The mean nearest-neighbour distance, surface energy, electron affinity and band gap of films with (11-20) faces as calculated

For 9 films with (11-20) faces, the following table gives the mean nearest-neighbour distance, surface energy, electron affinity and band gap. These values come from calculations with r2SCAN+D3(BJ), carried out in the unnamed code.

| crystal | crystal structure | film | mean nearest-neighbour distance (Å) | surface energy (J/m²) | electron affinity (eV) | band gap (eV) |
|---|---|---|---|---|---|---|
| MgGeN2(11-20) | P3m1 | 6.5 Å | 1.841 | 1.5 | 3.7 | 1.470 |
| MgMoN2(11-20) | P6_3/mmc | 7.2 Å | 2.002 | 3.8 | 3.4 | 0.231 |
| RbSrCO3F(11-20) | P-6m2 | 5.3 Å | 1.838 | 0.6 | 1.2 | 4.228 |
| Al2SbP(11-20) | R3m | 10.3 Å | 2.418 | 0.8 | 4.4 | 0.738 |
| ZnSiN2(11-20) | P3m1 | 10.7 Å | 1.756 | 1.4 | 3.8 | 1.332 |
| GaHgSbTe(11-20) | R3m | 6.6 Å | 2.653 | 0.4 | 4.5 | 0.506 |
| AlN(11-20) | P6_3/mmc | 5.0 Å | 1.873 | 2.5 | 2.6 | 2.599 |
| Al2InAsN2(11-20) | P3m1 | 7.0 Å | 1.979 | 0.8 | 4.4 | 0.372 |
| ZnGeO3(11-20) | R-3 | 5.0 Å | 1.847 | 1.5 | 4.7 | 2.672 |

As a tendency, the crystals whose mean nearest-neighbour distance is larger show a smaller band gap, even if a few do not fit. A counterexample is provided by ZnGeO3(11-20), whose mean nearest-neighbour distance of 1.847 Å is larger than the 1.756 Å of ZnSiN2(11-20), while its band gap (2.672 eV) is nevertheless larger than the 1.332 eV of ZnSiN2(11-20). RbSrCO3F(11-20) stands out with a band gap of 4.228 eV, the largest in the table, while the band gap of MgMoN2(11-20), at 0.231 eV, is the smallest. A close similarity in mean nearest-neighbour distance does not guarantee one in band gap. MgGeN2(11-20) (1.841 Å) and RbSrCO3F(11-20) (1.838 Å) are a case in point, with a band gap of 1.470 eV and 4.228 eV.